## Band gaps of crystals of space group P2

Calculations with MS2 in VASP 6.6.1 give the band gaps for the 9 crystals of space group P2 in the table below. The atomic positions and cell shapes come from an earlier relaxation with r2SCAN. Note the difference in origin: the mean atomic mass follows from the formula, while the other values were calculated.

| crystal | mean atomic mass (u) | band gap (eV) |
|---|---|---|
| LaScTaNbO8 | 48.81 | 3.85 |
| LaLuTaNbO8 | 59.64 | 3.78 |
| Hf2N2O | 80.20 | 2.21 |
| Ga8As5P3 | 64.08 | 1.41 |
| LaTiTaNbO8 | 49.05 | 0.59 |
| Ti2Al5Ag | 42.31 | 0.00 |
| GeSn3Pb4 | 157.19 | 0.00 |
| AgAu2PdSn16 | 125.38 | 0.00 |
| ZrTaVSi6 | 54.63 | 0.00 |

If we sort the crystals by band gap, their mean atomic mass follows no clear pattern.